Results for crystals that contain iodine: band gap and formation energy

The following table presents the band gap and formation energy of 11 crystals that contain iodine, as calculated with r2SCAN+rVV10 using VASP 6.6.1. Of the quantities listed, the mean atomic mass alone is taken from the formula and not from the calculations.

```
crystal	structure	mean atomic mass (u)	band gap (eV)	formation energy (eV/atom)
VMoP2I2	P-6m2	77.11	0.00	-0.10
GeBi2As2I2	R-3m	127.75	0.29	-0.25
AsTeI	P3m1	109.81	1.16	-0.25
ScPbPI2	P-6m2	107.39	1.03	-0.71
SnI2	Pnma	124.17	2.11	-0.77
TlI	P6_3/mmc	165.64	3.11	-0.80
Na2PdI6	I4/mmm	101.53	0.00	-0.88
TlI	rock salt	165.64	2.28	-0.91
Cs2PdI6	I4/mmm	125.96	0.47	-1.19
YCI	C2/m	75.94	0.00	-1.23
La2GeI2	R-3m	120.85	0.59	-1.66
```

The band gap and the mean atomic mass vary largely in the same direction: a larger band gap usually coincides with a higher mean atomic mass. One deviation concerns AsTeI and GeBi2As2I2. The band gap is larger for AsTeI, at 1.16 eV against 0.29 eV, but the mean atomic mass of AsTeI, 109.81 u, is lower than that of GeBi2As2I2, 127.75 u. In the comparison of ScPbPI2 with Cs2PdI6, the expected relation is again not observed: ScPbPI2 shows the larger band gap (1.03 eV versus 0.47 eV), and yet its mean atomic mass of 107.39 u is lower than the value of 125.96 u for Cs2PdI6. Computations of this nature leave open whether every one of these crystals can be produced, and a number of them remain theoretical.